Below are 10 point defects in crystals that contain silicon with their maximum gap near the Fermi level, maximum shift of a host atom and outward shift of the neighbours. I computed every value in GPAW 26.7.0 at the PBEsol level.

| crystal | crystal structure | defect | max. gap near the Fermi level (eV) | max. shift of a host atom (Å) | mean outward shift of neighbours (Å) |
|---|---|---|---|---|---|
| SiGe5 | I-4m2 | Ge-on-Si antisite, cell of 30 atoms | 0.28 | 0.04 | 0.0 |
| Si5Ge2 | Cm | Ge-on-Si antisite (site 2 of 10), cell of 42 atoms | 0.45 | 0.04 | 0.0 |
| SiGe | P3m1 | Ge-on-Si antisite (site 1 of 4), cell of 32 atoms | 0.26 | 0.04 | 0.0 |
| SiC | P6_3mc | C vacancy (site 1 of 2), cell of 31 atoms | 0.80 | 0.05 | 0.0 |
| Si3Ge3N8 | R3 | N vacancy (next to 3 Si), cell of 27 atoms | 1.69 | 0.13 | 0.0 |
| Zr2SiGeO8 | I-4 | Ge-on-Zr antisite (site 2 of 2), cell of 24 atoms | 1.72 | 0.10 | 0.0 |
| Na2Si2Se5 | Cmcm | Si vacancy (site 1 of 2), cell of 35 atoms | 1.15 | 0.87 | −0.1 |
| SiP | – | P vacancy (site 3 of 3), sheet, cell of 35 atoms | 0.46 | 0.43 | −0.2 |
| HfSiC2 | R3m | C-on-Si antisite, cell of 28 atoms | 0.92 | 0.28 | −0.3 |
| Si3Ge | R3m | Si vacancy (next to 3 Ge and 1 Si), cell of 27 atoms | 0.28 | 0.37 | −0.3 |

The 6 crystals that contain germanium have a mean maximum shift of a host atom of 0.12 Å, the others one of 0.41 Å. I see a tendency for crystals with a larger outward shift of the neighbours to have a smaller maximum shift of a host atom, with some exceptions. This does not hold for the Si vacancy in Na2Si2Se5 and the C-on-Si antisite in HfSiC2: the Si vacancy in Na2Si2Se5 has the larger outward shift of the neighbours of the two, −0.1 Å against −0.3 Å, and still the larger maximum shift of a host atom, 0.87 Å against 0.28 Å.